**Densities of states near the Fermi level across crystals of space group P3m1**

Below you'll find densities of states near the Fermi level for 12 crystals of space group P3m1. These are calculated values. I used PySCF with LDA. The structures were relaxed with rev-vdW-DF2 before these calculations. The mean atomic mass isn't a calculated result. It follows from the formula.

```
crystal     mean atomic mass (u)  DOS within 0.2 eV of the Fermi level (states/eV per atom)
Ge2PbC3                       65                                                       0.19
AuGe2SbTe5                   122                                                       0.60
TaMoTeSe3                    107                                                       0.57
PtGeSb2Te5                   128                                                       0.63
PtWSnTe6                     140                                                       0.59
Si3GeSn2C4                    44                                                       0.16
GePbTeC                      105                                                       0.23
HfWTe4                       145                                                       0.33
Ge2Pb5C3                     122                                                       0.28
WSnSeS3                       80                                                       0.26
WSn2Se3S3                     84                                                       0.27
TaInPI                       113                                                       0.55
```

Density of states near the Fermi level and mean atomic mass tend to go together. Where the density of states near the Fermi level is higher, the mean atomic mass is usually higher too. HfWTe4 and AuGe2SbTe5 are a counterexample. With 0.60 states/eV per atom against 0.33 states/eV per atom, AuGe2SbTe5 has the higher density of states near the Fermi level. But its mean atomic mass is lower: 122 u, against 145 u for HfWTe4.